Crystals of the WC type: mean nearest-neighbour distance and elastic constant C13

The entries in the table are the mean nearest-neighbour distance and elastic constant C13 of 7 crystals of the WC type, computed with CHGNet 0.3.0 in the chgnet package.

| crystal | mean nearest-neighbour distance (Å) | C13 (GPa) |
|---|---|---|
| WN | 2.2089 | 310 |
| TaN | 2.2383 | 291 |
| NbN | 2.2473 | 277 |
| WP | 2.4614 | 206 |
| WC | 2.2144 | 159 |
| CdPd | 2.8297 | 98 |
| CdAg | 2.9769 | 54 |

The largest mean nearest-neighbour distance in the table belongs to CdAg (2.9769 Å), the smallest to WN (2.2089 Å). On the whole, the elastic constant C13 is lower where the mean nearest-neighbour distance is larger. The trend does not hold for NbN and WC. With 2.2473 Å, NbN has the larger mean nearest-neighbour distance (against 2.2144 Å for WC), but its elastic constant C13 is higher: 277 GPa against 159 GPa. Although the mean nearest-neighbour distance is almost equal for WN (2.2089 Å) and WC (2.2144 Å), the elastic constant C13 differs markedly, 310 GPa against 159 GPa.